Here we list 10 crystals that contain aluminium together with their minimum optical phonon frequency, Young's modulus, bulk modulus and Debye temperature. The values are results of PET-OMat-S calculations that we run in UPET.

| crystal | min. optical phonon at Γ (cm⁻¹) | Young's modulus (GPa) | bulk modulus (GPa) | elastic Debye temperature (K) |
|---|---|---|---|---|
| Al2GaInSb4 (P-4m2) | 41.3 | 61.25 | 43.5 | 236.31 |
| AlInTlAs3 (Cm) | 40.7 | 67.10 | 49.5 | 235.93 |
| TaAlCu2 (P4/mmm) | 132.2 | 169.26 | 151.3 | 352.06 |
| Al6Cu3PtRu2 (P4/mmm) | 54.9 | 178.58 | 149.5 | 418.16 |
| Al2Ga2PN3 (Cm) | 112.0 | 190.03 | 130.9 | 595.42 |
| Al4NiCuIr2 (Cmmm) | 78.2 | 206.30 | 173.2 | 403.11 |
| Al5Fe2Ni3 (C2/m) | 131.1 | 211.92 | 165.2 | 543.27 |
| Mn2Al3Co (P4/mmm) | 146.2 | 228.36 | 150.3 | 580.76 |
| AlRe2B2 (Cmmm) | 99.4 | 324.35 | 286.6 | 465.38 |
| NbAlC2 (R-3m) | 109.6 | 329.63 | 234.6 | 725.42 |

The table shows a tendency for Debye temperature and Young's modulus to rise together. Compare Al2Ga2PN3 with AlRe2B2: Al2Ga2PN3 has the higher Debye temperature, 595.42 K against 465.38 K, while its Young's modulus of 190.03 GPa is lower than the 324.35 GPa of AlRe2B2. NbAlC2 shows the highest Debye temperature in the table, at 725.42 K, while AlInTlAs3 has the lowest, at 235.93 K.